Below, the densities of states near the Fermi level are listed for 10 crystals of two elements. These values were obtained from calculations with LDA in PySCF 2.15.1. Structural relaxation had been carried out beforehand with PBE. The column with the mean atomic mass is given by the formula alone and is not a calculated result.

| crystal | structure | DOS within 0.2 eV of the Fermi level (states/eV per atom) | mean atomic mass (u) |
|---|---|---|---|
| SiC | NiAs type | 0.13 | 20.0 |
| SiC | P3m1 | 0.27 | 20.0 |
| LaB6 | Pm-3m | 0.12 | 29.1 |
| Al2Cu | CdI2 type | 0.23 | 39.2 |
| NbN | WC type | 0.12 | 53.5 |
| SnC | P3m1 | 0.09 | 65.4 |
| Ge5Sn | P3m1 | 0.06 | 80.3 |
| PtSi | Pnma | 0.24 | 111.6 |
| AuSn4 | Ccce | 0.46 | 134.4 |
| LuBi | rock salt | 0.15 | 192.0 |

When the crystals are compared by mean atomic mass and by density of states near the Fermi level, no clear connection between the two is found.